## Calculated distance to the site's neighbours, change in volume per atom and substitution energy of silicon-doped crystals

Listed are 7 silicon-doped crystals together with their distance to the site's neighbours, change in volume per atom and substitution energy. The numbers come from calculations with PET-OMat-S+D3(BJ), run in UPET 0.3.1.

```
crystal      crystal structure                                                                defect  mean distance to neighbours (Å)  change in volume (%)  substitution energy (eV)
Sb2Te2Se                   R3m                                            Si-doped, cell of 35 atoms                           2.7556                  -1.6                      0.42
SbI3                       R-3  Si-doped, −0.5% biaxial strain in the (0001) plane, cell of 32 atoms                           2.8701                  -0.8                      0.93
InSe                       R3m                                            Si-doped, cell of 28 atoms                           2.4232                  -1.2                      0.98
AlGaIn2Sb4                Pmm2                                            Si-doped, cell of 32 atoms                           2.6338                   0.0                      1.01
Al5In2As4P3                R3m                                            Si-doped, cell of 42 atoms                           2.4356                   0.8                      2.09
Al2CdS4                 spinel                                            Si-doped, cell of 28 atoms                           2.3715                  -0.8                      2.27
C                      diamond                                            Si-doped, cell of 54 atoms                           1.7274                   2.9                      4.19
```

The distance to the site's neighbours spans a range from 1.7274 Å for Si-doped C up to 2.8701 Å for Si-doped SbI3, which mark the smallest and largest values in the set. Looking down the table, you will see that a lower substitution energy mostly comes with a larger distance to the site's neighbours, although not in every case.

There are exceptions, Si-doped SbI3 among them. Its distance to the site's neighbours (2.8701 Å) is larger than that of Si-doped Sb2Te2Se (2.7556 Å), while its substitution energy (0.93 eV) is higher than that of Si-doped Sb2Te2Se (0.42 eV). Among these crystals, 3 contain antimony. Their mean distance to the site's neighbours is 2.7532 Å, while the rest have a mean distance to the site's neighbours of 2.2394 Å.